MACE-MPA-0 calculations performed in MACE 0.3.16 provide the transverse speed of sound, longitudinal speed of sound and volume per atom of the 14 crystals of space group Cm that contain oxygen collected here.

| crystal | transverse speed of sound (km/s) | longitudinal speed of sound (km/s) | volume per atom (Å³) |
|---|---|---|---|
| La4TeS3O4 | 2.423 | 4.833 | 20.608 |
| Y2ZrSiO7 | 3.029 | 6.080 | 15.074 |
| ZnCdGe2O4 | 1.384 | 2.523 | 16.055 |
| Na3Cu5O4 | 1.685 | 4.159 | 14.385 |
| MgBe3O4 | 5.377 | 9.924 | 8.356 |
| Ta4Nb2O15 | 2.600 | 5.041 | 13.370 |
| Sc2NbSbO8 | 3.548 | 7.163 | 14.140 |
| MgCdSn2O6 | 2.162 | 4.207 | 13.513 |
| GdGa2InO6 | 2.654 | 5.140 | 12.998 |
| Mg2Al3GaO8 | 4.022 | 8.188 | 10.336 |
| MgZnCd2O4 | 2.211 | 4.986 | 14.551 |
| ZrHfN2O | 3.026 | 5.953 | 12.269 |
| YAs3O8 | 3.698 | 5.622 | 11.547 |
| HfSiN2O | 3.177 | 5.473 | 14.310 |

Transverse speed of sound and volume per atom are negatively correlated in this set: crystals whose transverse speed of sound is higher mostly have a smaller volume per atom. The trend does not hold for Y2ZrSiO7 and MgCdSn2O6. Although the transverse speed of sound of Y2ZrSiO7, 3.029 km/s, is higher than that of MgCdSn2O6, 2.162 km/s, the volume per atom of Y2ZrSiO7 (15.074 Å³) is larger than that of MgCdSn2O6 (13.513 Å³). The tendency is also not followed by La4TeS3O4 relative to Na3Cu5O4. The transverse speed of sound is higher for La4TeS3O4 (2.423 km/s) than for Na3Cu5O4 (1.685 km/s), whereas the volume per atom is larger for La4TeS3O4 (20.608 Å³) than for Na3Cu5O4 (14.385 Å³). For the crystals that contain magnesium, 4 in number, the volume per atom averages 11.689 Å³. The others average 14.476 Å³.